For 15 crystals that contain copper, the shear modulus, volume per atom and Debye temperature were calculated with PET-OMAD-S using UPET, and the results are given below.

\begin{tabular}{lrrr}
\hline
crystal & shear modulus (GPa) & volume per atom (Å³) & elastic Debye temperature (K) \\
\hline
InCuAu2Bi (P3m1) & 10.0 & 20.4 & 110.0 \\
Ba2CuClO2 (R-3m) & 13.5 & 24.5 & 198.1 \\
Cu2HgPbSeS3 (Cc) & 16.0 & 22.3 & 185.6 \\
Cu2SnS3 (Cm) & 16.8 & 19.6 & 232.4 \\
CdCu2SnTeSe3 (Ama2) & 18.5 & 25.3 & 201.4 \\
CdCu2SnTeSe3 (Amm2) & 18.8 & 25.3 & 202.9 \\
HfTaCu2 (P-6m2) & 21.0 & 15.8 & 172.9 \\
CuSe (rock salt) & 23.4 & 16.0 & 237.8 \\
SrCuGe3 (I4mm) & 26.4 & 19.5 & 254.3 \\
Cu2AgSn (Pm) & 32.8 & 15.3 & 249.8 \\
Ca2CdCuS4 (P4/mmm) & 33.6 & 19.9 & 355.1 \\
SrZn4Cu (Cmmm) & 35.4 & 17.2 & 296.8 \\
CuAu (P4/mmm) & 40.7 & 14.2 & 226.7 \\
CaCu5 (P6/mmm) & 44.4 & 14.5 & 347.8 \\
Li2CuP (P6\_3/mmc) & 46.7 & 13.1 & 514.0 \\
\hline
\end{tabular}

Where the Debye temperature is higher, the shear modulus is usually higher too. Against this tendency, SrCuGe3 combines a higher Debye temperature than CuAu (254.3 K against 226.7 K) with a shear modulus that is lower (26.4 GPa against 40.7 GPa). The highest Debye temperature in the table belongs to Li2CuP (514.0 K), the lowest to InCuAu2Bi (110.0 K).